Below are the outward shift of the neighbours and maximum shift of a host atom of 11 point defects in crystals that contain molybdenum. Each value comes from a PET-OMAD-S calculation carried out in UPET.

```
crystal   crystal structure                                                               defect  mean outward shift of neighbours (Å)  max. shift of a host atom (Å)
TaWMo2N4               P3m1                                   Mo-on-W antisite, cell of 32 atoms                                  0.01                            0.1
Al5Mo                  R-3c                 Al vacancy (next to 9 Al and 3 Mo), cell of 47 atoms                                 -0.04                            0.1
VMoN2                 P-6m2                                          V vacancy, cell of 31 atoms                                  0.04                            0.1
MoB2                   R-3m                                         Mo vacancy, cell of 23 atoms                                 -0.03                            0.1
WMo3                   R-3m                                   Mo-on-W antisite, cell of 32 atoms                                  0.00                            0.0
AlMo3                 Pm-3n                                  Mo-on-Al antisite, cell of 32 atoms                                  0.02                            0.0
WMo7N8                   Cm                           Mo vacancy (site 4 of 5), cell of 31 atoms                                  0.00                            0.1
WMoN2                 P-6m2  W vacancy, +1% biaxial strain in the (0001) plane, cell of 35 atoms                                  0.06                            0.1
TiMo3CN3               P3m1                           Mo vacancy (site 3 of 3), cell of 31 atoms                                  0.01                            0.1
MoN                  P6_3mc                           Mo vacancy (site 2 of 2), cell of 31 atoms                                  0.00                            0.1
HfMoN2                P-6m2                                  Hf-on-Mo antisite, cell of 36 atoms                                  0.05                            0.1
```

Of the crystals in the table, the W vacancy in WMoN2 has the largest outward shift of the neighbours, at 0.06 Å, while the Al vacancy in Al5Mo has the smallest, at -0.04 Å. In this table, the maximum shift of a host atom and the outward shift of the neighbours show no clear relation to each other. The mean outward shift of the neighbours is 0.02 Å for the 7 crystals that contain nitrogen and -0.01 Å for those that do not.